# Calculated minimum direct gaps of crystals of space group Cmc2_1

The minimum direct gaps of the 12 crystals of space group Cmc2_1 in the following table are calculated values, obtained with HSE06@PBE as implemented in GPAW. The geometries were taken from an earlier relaxation with r2SCAN. The column of mean atomic masses is taken from the formulas and does not come from the calculations.

| crystal | mean atomic mass (u) | minimum direct gap (eV) |
|---|---|---|
| SrZnF4 | 38 | 7.2 |
| Li2S3 | 22 | 3.0 |
| Zn3SO2 | 43 | 2.8 |
| Al2InN3 | 35 | 2.7 |
| Zn3Se2S | 64 | 2.7 |
| Cs2S3 | 72 | 2.5 |
| MgZnCdO3 | 42 | 2.4 |
| Zn2CdO3 | 49 | 1.9 |
| Cd3SeS2 | 80 | 1.8 |
| Cd3Se2S | 88 | 1.6 |
| Ga2InAs3 | 80 | 0.9 |
| GeSnSe2 | 87 | 0.5 |

The mean atomic mass and the minimum direct gap tend to move in opposite directions: where the mean atomic mass is higher, the minimum direct gap is mostly smaller. This is not without exceptions. Zn3Se2S, whose mean atomic mass of 64 u is higher than that of MgZnCdO3 (42 u), has a minimum direct gap of 2.7 eV, which is larger than the 2.4 eV of MgZnCdO3. A further exception concerns Cs2S3 and Zn2CdO3: Cs2S3 has the higher mean atomic mass of the two, 72 u against 49 u, yet its minimum direct gap is larger than that of Zn2CdO3, with 2.5 eV compared with 1.9 eV. A mean minimum direct gap of 3.4 eV is found for the 5 crystals that contain zinc, against 1.9 eV for all other entries.